## Mean nearest-neighbour distance, formation energy and band gap for a set of crystals of space group Pnnm

The table below lists the mean nearest-neighbour distance, formation energy and band gap of 15 crystals of space group Pnnm. I calculate all values with r2SCAN in VASP 6.6.1.

| crystal | mean nearest-neighbour distance (Å) | formation energy (eV/atom) | band gap (eV) |
|---|---|---|---|
| SrCl2 | 2.90 | -2.79 | 6.066 |
| GaHO2 | 1.40 | -1.72 | 4.193 |
| CN | 1.43 | 0.30 | 4.103 |
| CdCl2 | 2.62 | -1.33 | 3.316 |
| SiN | 1.74 | -1.02 | 2.062 |
| Cs2O | 2.84 | -1.08 | 1.339 |
| RuS2 | 2.27 | -0.68 | 0.961 |
| PtO2 | 2.01 | -0.64 | 0.776 |
| OsSb2 | 2.64 | -0.08 | 0.489 |
| SiSn | 2.47 | 0.13 | 0.429 |
| WSb2 | 2.77 | 0.40 | 0.000 |
| FeB4 | 1.75 | -0.09 | 0.000 |
| MgGe2B2 | 2.11 | 0.29 | 0.000 |
| InTe | 2.92 | -0.38 | 0.000 |
| NiAs2 | 2.35 | -0.29 | 0.000 |

The formation energy is highest for WSb2, at 0.40 eV/atom, and lowest for SrCl2, at -2.79 eV/atom. On the whole, the band gap falls as the formation energy rises: where the formation energy is higher, the band gap tends to be smaller. Compare CN with InTe. The formation energy is 0.30 eV/atom for CN and -0.38 eV/atom for InTe. The band gap is 4.103 eV and 0.000 eV. So CN has the higher formation energy and yet the larger band gap.